Crystals of three elements and their calculated band gaps

Listed below are the band gaps of 12 crystals of three elements. The numbers come from calculations with HSE06@PBE as the method and GPAW as the code. The structures used here had been relaxed beforehand with a different method, PBEsol. The mean atomic mass in the table is not a calculated result but follows directly from the formula.

| crystal | mean atomic mass (u) | band gap (eV) |
|---|---|---|
| Si5GeC6 (Cm) | 23.76 | 2.268 |
| KLuF4 (R-3m) | 48.34 | 9.382 |
| BC2N (Pmm2) | 12.21 | 2.830 |
| LiZnN (P2_1/c) | 28.78 | 1.284 |
| Ag2CO3 (P2_1/m) | 45.96 | 1.821 |
| Al3GaS6 (Cm) | 34.30 | 2.731 |
| CsRb2Cl3 (P-3m1) | 68.37 | 6.489 |
| K3TaO8 (I-42m) | 35.52 | 5.600 |
| TaAlO4 (P-4m2) | 45.32 | 5.045 |
| AlGa5As6 (P31m) | 68.76 | 1.358 |
| Cd4HgSe5 (I-4) | 104.51 | 1.055 |
| Zn3CdSe4 (P3m1) | 78.05 | 1.831 |

The band gap spans from 1.055 eV for Cd4HgSe5 to 9.382 eV for KLuF4. Between the band gap and the mean atomic mass, no consistent trend can be seen here.